### The density of states near the Fermi level and volume per atom of crystals of three elements

Calculations with LDA in VASP give the density of states near the Fermi level and volume per atom of the 19 crystals of three elements collected in the table. The mean atomic mass is not a result of the calculations. It follows directly from the chemical formula.

| crystal | structure | DOS within 0.2 eV of the Fermi level (states/eV per atom) | mean atomic mass (u) | volume per atom (Å³) |
|---|---|---|---|---|
| Si4GeC | Imm2 | 0.050 | 33 | 16.684 |
| WTeO6 | P4/mmm | 0.060 | 51 | 13.466 |
| MgAgSb | half-Heusler | 0.158 | 85 | 21.952 |
| Zr4C3N | Pm-3m | 0.204 | 52 | 12.320 |
| TaSiAs | P4/nmm | 0.229 | 95 | 15.628 |
| TaMoN | P4/nmm | 0.263 | 97 | 11.982 |
| Ni2SiGe | P2_1 | 0.342 | 55 | 11.648 |
| NiHO2 | Cmcm | 0.349 | 23 | 7.483 |
| HfTiGe2 | Amm2 | 0.434 | 93 | 16.449 |
| Ti3InN4 | Pm-3m | 0.455 | 39 | 9.980 |
| Ga2AsP | R-3m | 0.456 | 61 | 17.190 |
| CaCdSb | P-62m | 0.508 | 91 | 25.694 |
| CoAuSn2 | P-3m1 | 0.538 | 123 | 18.515 |
| TiGaO3 | R3c | 0.555 | 33 | 9.926 |
| Ta3Al5W2 | P4/mmm | 0.567 | 105 | 15.567 |
| VCoS4 | Cmmm | 0.637 | 40 | 15.342 |
| NbAl2Ni | I-4m2 | 0.834 | 51 | 14.147 |
| AlCo6Mo | P4/mmm | 1.209 | 60 | 10.587 |
| ScTi6W | P-6m2 | 1.299 | 64 | 16.447 |

Ordering the crystals by density of states near the Fermi level does not bring any evident order to their mean atomic mass. Dividing the table into the 3 crystals that contain aluminium and those that do not gives mean density of states near the Fermi level values of 0.870 states/eV per atom and 0.409 states/eV per atom respectively. Of all the crystals listed, ScTi6W has the highest density of states near the Fermi level (1.299 states/eV per atom) and Si4GeC the lowest (0.050 states/eV per atom).